Below are PBEsol values of effective hole mass and band gap for 15 crystals that contain lithium, obtained with FLEUR. Geometries come from an earlier relaxation with r2SCAN. The mean atomic mass is not a calculated result but follows from the formula.

```
crystal        structure  mean atomic mass (u)  hole mass (mₑ)  band gap (eV)
LiScO2          P6_3/mmc                    21           1.124          3.748
LiInO2          I4_1/amd                    38           0.994          1.900
Li2YScS4            C2/m                    34           0.779          1.585
Li2ScBiS4           C2/m                    50           0.683          1.544
Li2ScAsS4           C2/m                    33           0.730          1.509
LiScAg2Cl6         Fm-3m                    48           1.359          1.498
NaLi2P           Heusler                    17           0.358          1.349
LiIrS2             P-3m1                    66           0.739          1.030
Li9SbAs2            Immm                    28           0.321          0.918
LiHfAlPd           F-43m                    80           0.670          0.800
LiAlC       half-Heusler                    15           0.423          0.731
CsLi2Sb          Heusler                    67           0.209          0.730
NaLi2LaP2          P-3m1                    40           0.466          0.708
Li3Sb           P6_3/mmc                    36           0.428          0.451
NaLi2LaSb2         P-3m1                    70           0.329          0.311
```

LiScAg2Cl6 has the largest effective hole mass (1.359 mₑ), CsLi2Sb the smallest (0.209 mₑ). Crystals with a larger band gap mostly have a larger effective hole mass as well. Counter to this, the effective hole mass of Li9SbAs2 (0.321 mₑ) is smaller than that of NaLi2LaP2 (0.466 mₑ), although Li9SbAs2 has the larger band gap (0.918 eV against 0.708 eV).